# Table of outward shift of the neighbours and maximum gap near the Fermi level for a set of point defects in crystals that contain gallium

The following table gives calculated values for 12 point defects in crystals that contain gallium. The outward shift of the neighbours and maximum gap near the Fermi level were computed with PBEsol, and all runs were performed with VASP 6.6.1.

| crystal | crystal structure | defect | mean outward shift of neighbours (Å) | max. gap near the Fermi level (eV) |
|---|---|---|---|---|
| Al3Ga3AsP5 | P3m1 | P vacancy (site 5 of 5), cell of 35 atoms | -0.23 | 0.307 |
| AlGa4In2P7 | Imm2 | P vacancy (site 4 of 7), cell of 27 atoms | -0.21 | 0.325 |
| AlGa2InO6 | R3 | Al-on-In antisite, cell of 40 atoms | -0.17 | 2.630 |
| ScAlGa3InN6 | R3 | N vacancy (next to 3 Ga and 1 In), cell of 23 atoms | -0.06 | 1.903 |
| AlGaO3 | R-3 | Al-on-Ga antisite, cell of 40 atoms | -0.05 | 4.151 |
| Sc3GaN4 | Pmmm | N vacancy (site 2 of 3), cell of 31 atoms | 0.06 | 0.243 |
| AlGa7P8 | P3m1 | Al-on-P antisite (site 1 of 8), cell of 48 atoms | 0.10 | 0.405 |
| Al3Ga2Sb4As | R3m | As-on-Al antisite (site 2 of 3), cell of 30 atoms | 0.11 | 0.594 |
| GaInO3 | R-3 | In-on-Ga antisite, cell of 40 atoms | 0.12 | 1.677 |
| Ga2O3 | Ia-3 | Ga vacancy (site 2 of 2), cell of 39 atoms | 0.19 | 2.506 |
| AlGa2N3 | Imm2 | Al vacancy, cell of 29 atoms | 0.21 | 1.641 |
| Ga2InN3 | I-4m2 | Ga vacancy, cell of 29 atoms | 0.27 | 0.399 |

- The outward shift of the neighbours ranges from -0.23 Å for the P vacancy in Al3Ga3AsP5 to 0.27 Å for the Ga vacancy in Ga2InN3.
- A comparison of outward shift of the neighbours and maximum gap near the Fermi level across the table reveals no clear trend.
- Taking separately the 8 crystals that contain aluminium, one obtains a mean outward shift of the neighbours of -0.04 Å. The other crystals give a mean of 0.16 Å.